# The change in volume per atom, density of states near the Fermi level and distance to the site's neighbours of zinc-doped crystals

This table collects 6 zinc-doped crystals together with their change in volume per atom, density of states near the Fermi level and distance to the site's neighbours. The values come from calculations with PBE, run in the unnamed plane-wave code.

| crystal | crystal structure | defect | change in volume (%) | DOS within 0.4 eV of the Fermi level (states/eV per atom) | mean distance to neighbours (Å) |
|---|---|---|---|---|---|
| AlAg6Bi | Pmm2 | Zn-doped, cell of 32 atoms | −0.144 | 0.273 | 2.956 |
| CoNi4Si10 | Immm | Zn-doped, cell of 30 atoms | 3.119 | 0.283 | 2.483 |
| Ag3Sn | Pmmn | Zn-doped, cell of 32 atoms | −0.183 | 0.287 | 2.997 |
| Co2NiSi6 | P-3m1 | Zn-doped, cell of 36 atoms | 0.816 | 0.293 | 2.430 |
| MgIn3 | I4/mmm | Zn-doped, cell of 36 atoms | −1.203 | 0.451 | 3.210 |
| LaNi2 | cubic Laves | Zn-doped, cell of 24 atoms | 1.542 | 0.735 | 2.611 |

There is a tendency here: a larger change in volume per atom usually goes along with a smaller distance to the site's neighbours. Here is one case that does not fit: the change in volume per atom is 3.119 % for Zn-doped CoNi4Si10 and 0.816 % for Zn-doped Co2NiSi6, while the distance to the site's neighbours is 2.483 Å for Zn-doped CoNi4Si10 and 2.430 Å for Zn-doped Co2NiSi6, so Zn-doped CoNi4Si10 has the larger distance to the site's neighbours of the two. The largest distance to the site's neighbours belongs to Zn-doped MgIn3 (3.210 Å), and the smallest to Zn-doped Co2NiSi6 (2.430 Å).